Shown below are 11 crystals that contain gallium with their mean nearest-neighbour distance and density. All values were calculated with PBEsol using GPAW.

| crystal | mean nearest-neighbour distance (Å) | density (g/cm³) |
|---|---|---|
| GaAlP2 (R3m) | 2.371 | 3.20 |
| ScAlGaInAs4 (Pm) | 2.509 | 4.54 |
| CaGa2Se4 (I-4) | 2.493 | 4.60 |
| Cs2GaAuCl6 (Fm-3m) | 2.678 | 4.73 |
| Ga3InAs4 (Pm) | 2.480 | 5.34 |
| Ti5Ga4 (P6_3/mcm) | 2.626 | 6.13 |
| Zr3Ga2 (P4/mbm) | 2.697 | 7.08 |
| Ga4Pb (P4/nbm) | 2.800 | 7.51 |
| AlGaAu (half-Heusler) | 2.612 | 8.89 |
| Ga3Au (Pm-3n) | 2.673 | 9.63 |
| BaGaAu4 (P6/mmm) | 2.887 | 12.01 |

Of the crystals in the table, BaGaAu4 has the highest density at 12.01 g/cm³, and GaAlP2 has the lowest, at 3.20 g/cm³. There is a tendency for a larger mean nearest-neighbour distance to go with a higher density. The trend does not hold everywhere. Compared with AlGaAu, Cs2GaAuCl6 has a larger mean nearest-neighbour distance (2.678 Å against 2.612 Å), but its density is lower (4.73 g/cm³ against 8.89 g/cm³). Although their mean nearest-neighbour distance is almost identical, at 2.678 Å for Cs2GaAuCl6 and 2.673 Å for Ga3Au, the two differ clearly in density, with 4.73 g/cm³ and 9.63 g/cm³.